For 11 crystals of three elements I ran HSE06 calculations in the unnamed code to get the mean nearest-neighbour distance and minimum direct gap. The values are in the table. I took the mean atomic mass from the formula, not from the calculations.

| crystal | structure | mean nearest-neighbour distance (Å) | minimum direct gap (eV) | mean atomic mass (u) |
|---|---|---|---|---|
| NbCuN2 | R-3m | 1.9128 | 1.56 | 46.1 |
| MgTiN2 | P3m1 | 2.0162 | 3.02 | 25.0 |
| CuBSe2 | I-42d | 2.1606 | 2.38 | 58.1 |
| Ga3As2N | I-4m2 | 2.2477 | 0.25 | 62.2 |
| Zn4SeS3 | Pmm2 | 2.3631 | 2.88 | 54.6 |
| ScCuS2 | I-42d | 2.3794 | 2.53 | 43.2 |
| HfCu2Se3 | C2/m | 2.4441 | 1.55 | 90.4 |
| ZnBeTe2 | I-42d | 2.5010 | 2.85 | 82.4 |
| Ba4CdO5 | I4/m | 2.5401 | 3.48 | 74.2 |
| Ba4CaO5 | I4/m | 2.5657 | 3.52 | 66.9 |
| ZnAl2Te4 | P-42m | 2.6444 | 2.35 | 90.0 |

The mean nearest-neighbour distance and the mean atomic mass tend to rise together in this table, although a few rows break the pattern. Compare ScCuS2 and CuBSe2. The mean nearest-neighbour distance of ScCuS2 is larger (2.3794 Å against 2.1606 Å), and still its mean atomic mass is lower (43.2 u against 58.1 u).